## Crystals of space group Pm that contain sulfur: band gaps

The table holds 12 crystals of space group Pm that contain sulfur. It lists their band gaps. VASP 6.6.1 was used to compute these with r2SCAN+rVV10. A separate relaxation with PBEsol gave the crystal structures. The mean atomic mass is not a calculated result. It follows from the formula.

```
crystal     band gap (eV)  mean atomic mass (u)
Mg4TeSe2S             2.5                    52
Mg4Te2SeS             2.4                    58
Pb2SeSO6              3.4                    62
Zn4TeSe2S             1.2                    72
Ge2TeS                0.0                    76
Zn6Te3Se2S            1.5                    80
Y2Tl2S3O              1.6                    87
Sn2TeS                0.0                    99
Zn2Hg2Te3S            0.0                   118
Zn2Pb2Te3S            0.7                   120
Hg4TeSe2S             0.0                   140
Hg4Te2SeS             0.0                   146
```

Consider the 3 crystals that contain mercury. On average their band gap is 0.0 eV. The other crystals average 1.5 eV. Crystals with a higher mean atomic mass mostly have a smaller band gap. This is a tendency, not a strict rule. An exception: Zn2Pb2Te3S has a mean atomic mass of 120 u, above the 76 u of Ge2TeS. Its band gap, 0.7 eV, is larger than the 0.0 eV of Ge2TeS.